This table gives calculated formation energy and mean nearest-neighbour distance for 8 crystals that contain tellurium. The calculations used PBE+D3(BJ) and were run in the unnamed plane-wave code. Unlike the other columns, the mean atomic mass is derived from the formula rather than from the calculations.

| crystal | structure | mean atomic mass (u) | formation energy (eV/atom) | mean nearest-neighbour distance (Å) |
|---|---|---|---|---|
| GaSb3Te2Se3S | Cm | 95.92 | −0.204 | 2.62 |
| ScSbTe3 | C2/m | 109.90 | −0.596 | 2.94 |
| InSb3Te6 | R3m | 124.57 | −0.158 | 3.01 |
| TiWTe2S2 | P3m1 | 91.84 | −0.702 | 2.53 |
| Ti3Te2S4 | P-3m1 | 58.56 | −1.169 | 2.53 |
| PdPtTe4 | P2/m | 135.32 | −0.366 | 2.70 |
| CdTe5 | Pmna | 125.07 | 0.077 | 3.01 |
| YVTe2Se2 | P-6m2 | 92.17 | −0.712 | 2.78 |

Across the table, the formation energy is usually higher where the mean atomic mass is higher. The tendency does not hold for PdPtTe4 and InSb3Te6: PdPtTe4 has the higher mean atomic mass of the two, 135.32 u against 124.57 u, but its formation energy, −0.366 eV/atom, is lower than that of InSb3Te6, −0.158 eV/atom. The highest formation energy belongs to CdTe5 (0.077 eV/atom), the lowest to Ti3Te2S4 (−1.169 eV/atom).